Crystals of space group P4/mmm: mean nearest-neighbour distance, density and Fermi velocity

The table lists the mean nearest-neighbour distance, density and Fermi velocity of 12 crystals of space group P4/mmm. All values were calculated with PBE in GPAW.

```
crystal  mean nearest-neighbour distance (Å)  density (g/cm³)  mean Fermi velocity (×10⁵ m/s)
TiCrN2                                 2.091              5.7                             5.4
ZrHfB2                                 2.434              8.4                             6.4
AlCu2Rh                                2.561              8.2                             6.3
TaNbSi2                                2.574              8.0                             5.6
TiFe2Mo                                2.580              8.0                             2.9
TiGaRu2                                2.641              9.4                             3.8
Ti2AlRu                                2.691              6.0                             2.2
TiIr2W                                 2.752             16.9                             4.1
IrW                                    2.772             20.7                             7.7
ScTa                                   2.902              9.3                             3.1
CuSn                                   2.929              7.9                            12.0
La2AlCu                                3.218              5.9                             3.2
```

Within this set, the density does not follow the Fermi velocity in any evident way. Splitting the table helps here. The 5 crystals that contain titanium average 3.7 ×10⁵ m/s in Fermi velocity, and the rest average 6.3 ×10⁵ m/s.